The band gap, electron affinity and ionisation energy of 9 films that contain oxygen were calculated with PBE in VASP and are listed below. The crystal structures were relaxed beforehand with PBEsol.

| crystal | crystal structure | film | band gap (eV) | electron affinity (eV) | ionisation energy (eV) |
|---|---|---|---|---|---|
| SiO2(100) | rutile | 8.4 Å | 4.7 | 3.935 | 8.7 |
| HfSiO4(110) | I4_1/amd | 4.6 Å | 4.0 | 3.800 | 7.8 |
| ZrHfO4(010) | Pc | 15.1 Å | 3.5 | 3.526 | 7.1 |
| Al2O3(11-20) | R-3c | 4.8 Å | 3.0 | 3.694 | 6.7 |
| ZrO2(110) | I4_1/amd | 4.2 Å | 2.7 | 2.514 | 5.3 |
| TiO2(001) | P4_2/mnm | 5.9 Å | 2.7 | 4.079 | 6.8 |
| MgV2O6(110) | C2/m | 9.8 Å | 2.5 | 4.926 | 7.4 |
| Li2ScInO4(100) | I-4m2 | 4.2 Å | 2.5 | 2.834 | 5.3 |
| LaCuO2(11-20) | R-3m | 9.5 Å | 1.9 | 1.506 | 3.4 |

The ionisation energy tends to be higher where the electron affinity is larger. An exception: the electron affinity of TiO2(001) is larger than that of HfSiO4(110) (4.079 eV against 3.800 eV), but its ionisation energy is lower (6.8 eV against 7.8 eV).